On the minimum optical phonon frequency, density and maximum zone-centre phonon frequency without LO shift of crystals that contain rhenium

The table below lists the minimum optical phonon frequency, density and maximum zone-centre phonon frequency without LO shift of 16 crystals that contain rhenium, as calculated with PBEsol in VASP. The mean atomic mass was determined from the chemical formula and not from the calculations.

\begin{tabular}{lrrrr}
\hline
crystal & min. optical phonon at Γ (cm⁻¹) & density (g/cm³) & mean atomic mass (u) & max. phonon at Γ, no LO shift (cm⁻¹) \\
\hline
CsReO4 (I4\_1/amd) & -57 & 4.977 & 63.9 & 976.93 \\
Ru2ReSi (Heusler) & -48 & 12.772 & 104.1 & 226.74 \\
CsReS4 (I4\_1/amd) & -40 & 3.804 & 74.6 & 510.17 \\
Re2W (Fmmm) & -35 & 20.514 & 185.4 & 193.60 \\
AuReO4 (I4\_1/a) & 29 & 9.124 & 74.5 & 877.77 \\
PtRe (Pmma) & 79 & 21.679 & 190.6 & 185.40 \\
Sr2VReO6 (Fm-3m) & 81 & 7.196 & 50.8 & 759.54 \\
ReW3 (P4\_2/mmc) & 87 & 19.575 & 184.4 & 251.09 \\
ReW (Cmmm) & 99 & 20.236 & 185.0 & 205.32 \\
ReW3 (Immm) & 105 & 19.824 & 184.4 & 215.98 \\
TiTaRe2 (P4mm) & 114 & 16.225 & 150.3 & 308.07 \\
Pt3Re (I4/mmm) & 119 & 21.745 & 192.9 & 189.66 \\
TaRe2 (I4/mmm) & 122 & 19.705 & 184.5 & 200.19 \\
NbReW2 (P4mm) & 127 & 16.966 & 161.7 & 245.04 \\
NiReSb (half-Heusler) & 128 & 12.335 & 122.2 & 212.02 \\
AlRe2 (I4/mmm) & 207 & 15.673 & 133.1 & 349.16 \\
\hline
\end{tabular}

Crystals with a higher maximum zone-centre phonon frequency without LO shift tended to have a lower mean atomic mass. One exception was ReW3 (P4_2/mmc), whose maximum zone-centre phonon frequency without LO shift of 251.09 cm⁻¹ was higher than the 212.02 cm⁻¹ of NiReSb, while its mean atomic mass, 184.4 u, was higher than that of NiReSb, 122.2 u. Another such case was found for TiTaRe2 and Ru2ReSi. Of the two, TiTaRe2 had the higher maximum zone-centre phonon frequency without LO shift, at 308.07 cm⁻¹ compared with 226.74 cm⁻¹ for Ru2ReSi, but its mean atomic mass was higher, at 150.3 u against 104.1 u. With almost the same maximum zone-centre phonon frequency without LO shift (215.98 cm⁻¹ against 212.02 cm⁻¹), ReW3 (Immm) and NiReSb still differed markedly in mean atomic mass (184.4 u against 122.2 u).

The phonon frequencies were listed in the table with imaginary modes given as negative numbers. Any such mode showed that the structure was not stable in this form.